The numbers below are calculated, not measured. They give band gaps for 18 crystals of three elements, from PBE+D3(BJ) runs in VASP. The structures were relaxed with PBEsol before these calculations. The mean atomic mass isn't a calculated result. It follows from the formula.

| crystal | mean atomic mass (u) | band gap (eV) |
|---|---|---|
| CuHg4As3 (P-6m2) | 136 | 0.0 |
| In2SbP (R3m) | 96 | 0.0 |
| Cd4CuAs3 (P-6m2) | 92 | 0.0 |
| In7As3P4 (Cm) | 82 | 0.2 |
| InCuO (P-42m) | 65 | 0.0 |
| Mg2Zn3Se5 (R3m) | 64 | 1.6 |
| Zn2CdP2 (P-42m) | 61 | 0.0 |
| Al3Sb2P (Imm2) | 59 | 0.9 |
| BeGeAs2 (R3m) | 58 | 0.0 |
| AlIn4N5 (C2/m) | 56 | 0.6 |
| Ga2PN (R3m) | 46 | 0.0 |
| Ge2SnN4 (Pm) | 46 | 1.2 |
| Al3As2P (Imm2) | 44 | 1.4 |
| CdSiN2 (P3m1) | 42 | 0.0 |
| SrMgO2 (Pnma) | 36 | 3.1 |
| GaAlN2 (R3m) | 31 | 2.7 |
| Li6ICl5 (Cmmm) | 29 | 5.6 |
| CaMgO2 (R-3m) | 24 | 4.5 |

Band gap and mean atomic mass tend to go opposite ways. Where the band gap is larger, the mean atomic mass is usually lower. The trend breaks for Mg2Zn3Se5 and CdSiN2. Their band gaps are 1.6 eV and 0.0 eV, their mean atomic masses 64 u and 42 u. So Mg2Zn3Se5 has the larger band gap but a higher mean atomic mass. Of these crystals, 3 contain magnesium. Their mean band gap is 3.1 eV, against 0.8 eV for the rest.